Band gap, lattice parameter b and density for a set of crystals of space group Pmc2_1 that contain phosphorus

We calculated the band gap, lattice parameter b and density of 13 crystals of space group Pmc2_1 that contain phosphorus with r2SCAN in VASP 6.6.1, and the table summarizes the results.

| crystal | band gap (eV) | b (Å) | density (g/cm³) |
|---|---|---|---|
| GaInSbP | 0.64 | 7.349 | 5.168 |
| GaInAsP | 0.96 | 7.077 | 4.993 |
| Al2AsP | 2.04 | 6.811 | 3.067 |
| In2PN | 0.00 | 6.672 | 5.646 |
| GaAlP2 | 1.72 | 6.665 | 3.232 |
| InBPN | 0.00 | 6.228 | 5.130 |
| Ga2PN | 0.55 | 6.091 | 4.964 |
| AlGaPN | 0.58 | 6.047 | 3.896 |
| Al2PN | 1.00 | 6.041 | 2.793 |
| CuAgP2Se2 | 0.00 | 5.745 | 5.147 |
| GaBPN | 0.77 | 5.682 | 4.408 |
| B2PN | 1.22 | 5.030 | 3.186 |
| ScNbP2 | 0.00 | 4.857 | 5.167 |

Looking at the lattice parameter b column, the largest value is 7.349 Å for GaInSbP and the smallest is 4.857 Å for ScNbP2. Sorting the table by lattice parameter b does not bring the band gap into any recognizable order. With lattice parameters b of 6.672 Å and 6.665 Å, In2PN and GaAlP2 are hardly different in this respect. Their band gaps, 0.00 eV and 1.72 eV, are clearly apart. The mean lattice parameter b is 6.832 Å for the 4 crystals that contain indium and 5.885 Å for all others.